This exercise uses 14 crystals that contain carbon. Their formation energy and volume per atom come from calculations with PET-OMAD-S in UPET 0.3.1.

```
crystal,structure,formation energy (eV/atom),volume per atom (Å³)
B13C2,R-3m,-0.0738,7.377
Ti3CN2,Immm,-1.6674,9.462
Nb3CN2,Immm,-1.0462,10.750
Mo3B2C,Amm2,-0.1390,10.774
HfTa2C3,I4/mmm,-0.8246,11.306
Ta4NbWC2N4,Imm2,-0.9058,11.358
Ta2CN,P3m1,-0.4641,13.348
HfWSiC,Pmmm,0.2904,14.059
Ge5C3,P3m1,0.4699,14.672
Ta3AlC,Pm-3m,-0.2853,15.229
MgAl2GeC,P3m1,0.1236,15.320
Si2GeSn2C3,R3m,0.3731,15.524
NaC,I4_1/acd,0.2945,17.671
GeSnPb3C3,P3m1,1.1649,20.588
```

- Of all the crystals, GeSnPb3C3 has the largest volume per atom. It is 20.588 Å³. At the other end stands B13C2, with 7.377 Å³.
- There is a trend. A higher formation energy tends to go with a larger volume per atom.
- The trend has exceptions. One is B13C2. Its formation energy is -0.0738 eV/atom, above the -0.9058 eV/atom of Ta4NbWC2N4. But its volume per atom, 7.377 Å³, is smaller than the 11.358 Å³ of Ta4NbWC2N4.